Here we have calculated the mean nearest-neighbour distance and density for 12 crystals of space group Pmm2, using r2SCAN as the method and the unnamed code as the program, and collected the results in a table. The mean atomic mass is listed only for comparison, since it can be found from the formula without any calculation.

| crystal | mean nearest-neighbour distance (Å) | mean atomic mass (u) | density (g/cm³) |
|---|---|---|---|
| Ti2SnPb3O9 | 2.0303 | 65 | 8.28 |
| AlCd2AgTe4 | 2.6898 | 109 | 5.44 |
| HfTi2GeO8 | 1.8873 | 40 | 5.79 |
| GaInSbAs | 2.5905 | 95 | 5.52 |
| SiSn4C3 | 2.1935 | 67 | 5.89 |
| ZrWMo2Si4 | 2.5343 | 72 | 7.67 |
| KLaZr2O6 | 2.1904 | 46 | 5.33 |
| HfTiPb2O6 | 2.0371 | 74 | 9.00 |
| TiCo2RuSi8 | 2.2982 | 41 | 4.87 |
| HgPbSeS | 2.6819 | 130 | 6.63 |
| SiGe2C | 2.0670 | 46 | 4.83 |
| TaMoC2 | 2.2146 | 75 | 11.45 |

- There is a clear trend between the mean nearest-neighbour distance and the mean atomic mass. On the whole, the crystals with a larger mean nearest-neighbour distance also show a higher mean atomic mass.
- Not every pair follows the trend, however. TiCo2RuSi8 has a larger mean nearest-neighbour distance than HfTiPb2O6, with 2.2982 Å compared with 2.0371 Å, but its mean atomic mass of 41 u is lower than the 74 u of HfTiPb2O6.
- Reading down the column, we find that the mean nearest-neighbour distance is largest for AlCd2AgTe4, at 2.6898 Å, and smallest for HfTi2GeO8, at 1.8873 Å.